## Crystals of space group I4mm and their calculated formation energy and elastic constant C13

The formation energy and elastic constant C13 given here for 12 crystals of space group I4mm were obtained by calculation, with MACE-MPA-0+D3(BJ) as the method and MACE as the code. No calculation is needed for the mean atomic mass, since it follows from the formula alone.

```
crystal     formation energy (eV/atom)  C13 (GPa)  mean atomic mass (u)
ZnSn7O8                        -1.4649         36                  64.0
Y2Sc2InN5                      -1.5011        100                  45.3
ScBiSeO2                       -2.0967         31                  73.0
ScBiTeO2                       -1.9911         58                  82.7
Y2Sc4InN7                      -1.6675         99                  40.8
Sc3AlGaN5                      -1.4701        139                  30.2
ZnPb3O4                        -1.2338         25                  93.9
MgSn7O8                        -1.6119         36                  61.5
Sr3HfGeO7                      -3.0548         84                  52.2
Ba2Ca2BiPS                     -1.3072         11                  89.5
ScBiSO2                        -2.1399         41                  63.6
Na2TlAgO2                      -0.9418         33                  65.0
```

Of the crystals in the table, Sc3AlGaN5 has the highest elastic constant C13, at 139 GPa, and Ba2Ca2BiPS the lowest elastic constant C13, at 11 GPa. Across the table, crystals with a higher elastic constant C13 mostly have a lower mean atomic mass, although the link is not strict.

The comparison between ScBiTeO2 and ZnSn7O8 departs from this pattern, since ScBiTeO2 has the higher elastic constant C13, 58 GPa against 36 GPa, while its mean atomic mass is higher, 82.7 u against 64.0 u. A mean elastic constant C13 of 113 GPa is found for the 3 crystals that contain nitrogen, and one of 39 GPa for the remaining crystals. The series ScBiSO2 41 GPa, ScBiSeO2 31 GPa, ScBiTeO2 58 GPa differs in a single element that descends one group, but along it the elastic constant C13 does not move consistently in either direction.